We ran PET-OMAD-S calculations in UPET on 7 crystals of space group R-3m that contain nitrogen, and the table shows the resulting longitudinal speed of sound, transverse speed of sound, volume per atom and elastic constant C11.

| crystal | longitudinal speed of sound (km/s) | transverse speed of sound (km/s) | volume per atom (Å³) | C11 (GPa) |
|---|---|---|---|---|
| Ca2NCl | 6.32 | 3.74 | 18.4 | 128 |
| Sr2NCl | 4.69 | 2.71 | 22.3 | 98 |
| Ti2PN | 8.14 | 4.52 | 11.9 | 312 |
| HfVN2 | 6.45 | 3.61 | 10.0 | 441 |
| Ba2NCl | 3.57 | 1.90 | 27.0 | 66 |
| AlMoN2 | 9.36 | 5.70 | 9.0 | 578 |
| ZnGeN2 | 6.94 | 3.77 | 9.5 | 455 |

The highest elastic constant C11 in the table belongs to AlMoN2 (578 GPa), and the lowest to Ba2NCl (66 GPa). Ranking the crystals by elastic constant C11 gives the reverse of the ranking by volume per atom, all the way through.